UPET calculations with PET-OMat-S provided the elastic constant C13, Young's modulus and elastic constant C12 of the 14 crystals of space group R-3m in the table.

| crystal | C13 (GPa) | Young's modulus (GPa) | C12 (GPa) |
|---|---|---|---|
| MnNiTe2 | 44 | 70 | 29.4 |
| SiSn | 33 | 54 | 32.8 |
| Co3PtSnS2 | 77 | 125 | 52.2 |
| InAgO2 | 72 | 78 | 62.0 |
| VAlC2 | 144 | 386 | 80.8 |
| PtSnO2 | 113 | 58 | 82.9 |
| Mg2ZnCdO4 | 82 | 184 | 99.2 |
| Sc3In2N5 | 89 | 260 | 104.0 |
| ScNbC2 | 121 | 388 | 107.7 |
| CdNiO2 | 107 | 170 | 114.5 |
| ScAl2GaN4 | 79 | 361 | 121.7 |
| CoNi2Cu2 | 98 | 195 | 121.9 |
| Nb2Mo3 | 182 | 208 | 164.4 |
| Ru3W2 | 180 | 286 | 208.8 |

The elastic constant C13 ranges from 33 GPa for SiSn to 182 GPa for Nb2Mo3. The table shows a tendency for the elastic constant C12 to rise with the elastic constant C13. VAlC2 and ScAl2GaN4 are one exception. VAlC2 has the higher elastic constant C13 of the two, 144 GPa compared with 79 GPa, while its elastic constant C12, 80.8 GPa, is lower than that of ScAl2GaN4, 121.7 GPa.

Such results leave open whether every crystal listed can be synthesized. Several are hypothetical structures.